Silver-doped crystals and their distance to the site's neighbours, change in volume per atom and substitution energy

The table below lists distance to the site's neighbours, change in volume per atom and substitution energy for 11 silver-doped crystals. All values are calculated, using PET-OMat-S in UPET 0.3.1.

```
crystal     crystal structure                      defect  mean distance to neighbours (Å)  change in volume (%)  substitution energy (eV)
CoSi2                fluorite  Ag-doped, cell of 24 atoms                             2.52                   4.1                      2.72
MgTiB2O6                  R-3  Ag-doped, cell of 40 atoms                             2.30                   2.9                      6.35
GaHg2PtPb2               R-3m  Ag-doped, cell of 24 atoms                             3.03                   2.1                      0.74
SrTi2PbO6                I4mm  Ag-doped, cell of 40 atoms                             2.67                   1.3                      2.68
SrIr2             cubic Laves  Ag-doped, cell of 24 atoms                             2.86                   1.2                     -0.02
NiPtSi2                  P4mm  Ag-doped, cell of 32 atoms                             2.59                   0.6                      2.14
LiPt7                   Fm-3m  Ag-doped, cell of 32 atoms                             2.80                   0.4                      0.41
FePt3                  P4/mmm  Ag-doped, cell of 32 atoms                             2.79                   0.3                      0.72
InN                  wurtzite  Ag-doped, cell of 36 atoms                             2.26                   0.1                      3.88
MgCdTe2                 P-4m2  Ag-doped, cell of 32 atoms                             2.81                  -0.2                      1.74
LiMg7                   P-6m2  Ag-doped, cell of 32 atoms                             3.12                  -1.5                     -0.31
```

Crystals with a larger distance to the site's neighbours mostly have a lower substitution energy. It's a tendency, not a rule. The trend breaks for Ag-doped GaHg2PtPb2 and Ag-doped LiPt7. Their distances to the site's neighbours are 3.03 Å and 2.80 Å, their substitution energies 0.74 eV and 0.41 eV. So Ag-doped GaHg2PtPb2 has the larger distance to the site's neighbours but a higher substitution energy. Ag-doped MgCdTe2 does not follow the tendency either, compared with Ag-doped FePt3. Its distance to the site's neighbours is larger, at 2.81 Å against 2.79 Å. Its substitution energy is higher, though, at 1.74 eV against 0.72 eV. The largest distance to the site's neighbours in the table belongs to Ag-doped LiMg7 (3.12 Å). The smallest belongs to Ag-doped InN (2.26 Å). These are neutral defects. Their energies count atoms as exchanged with the pure elements.